# Computed lattice parameter a and elastic constant C13 across crystals of space group P-4m2

This table collects calculated lattice parameter a and elastic constant C13 for 15 crystals of space group P-4m2, obtained with r2SCAN in GPAW 26.7.0.

```
crystal      a (Å)  C13 (GPa)
CsKMgSe2     4.854         17
CsKMgS2      4.678         19
HgZnTe2      4.463         37
GaAgTe2      4.324         40
Ga2SbAs      4.176         44
Al3CuAs2Te2  4.123         50
MgZn3Se4     4.044         50
GaAgSe2      3.955         50
Zn3HgSe4     4.071         51
YGaP2        4.089         55
Al3CuAs2Se2  3.979         57
Al4As3P      3.983         59
GaInP2       4.012         59
Ge3C         3.606         64
GaBP2        3.499         74
```

The elastic constant C13 ranges from 17 GPa for CsKMgSe2 to 74 GPa for GaBP2. Most crystals with a higher elastic constant C13 show a smaller lattice parameter a, although the pattern is not strict. Against this tendency, YGaP2 combines a higher elastic constant C13 than GaAgSe2 (55 GPa against 50 GPa) with a lattice parameter a that is larger (4.089 Å against 3.955 Å).